**Crystals that contain cadmium and their computed Young's modulus, Poisson's ratio and transverse speed of sound**

This table covers 8 crystals that contain cadmium. The columns give Young's modulus, Poisson's ratio and transverse speed of sound, calculated with SevenNet-l3i5 using SevenNet.

```
crystal              Young's modulus (GPa)  Poisson's ratio  transverse speed of sound (km/s)
MgCd2Hg3O6 (Cm)                         41           0.4179                              1.36
Zn2CdNiO4 (Cm)                          51           0.4101                              1.79
CdFe5O8 (F-43m)                        112           0.3733                              2.81
Cd6TeSe2S3 (Cm)                         38           0.3664                              1.66
Al2GaCd3Bi3Te3 (Cm)                     30           0.3590                              1.38
CdSnAs2 (R-3m)                          54           0.3553                              1.72
CdGeN2 (R3m)                           122           0.3395                              2.68
MgCd3O4 (Pm-3m)                        133           0.3297                              2.70
```

Of all entries, MgCd3O4 has the highest Young's modulus (133 GPa). Al2GaCd3Bi3Te3 has the lowest (30 GPa). Sorting by the Young's modulus roughly sorts the crystals by the transverse speed of sound as well, in the same direction. The tendency does not hold for MgCd2Hg3O6 and Cd6TeSe2S3. MgCd2Hg3O6 has a higher Young's modulus (41 GPa vs. 38 GPa). Its transverse speed of sound is nonetheless lower (1.36 km/s vs. 1.66 km/s).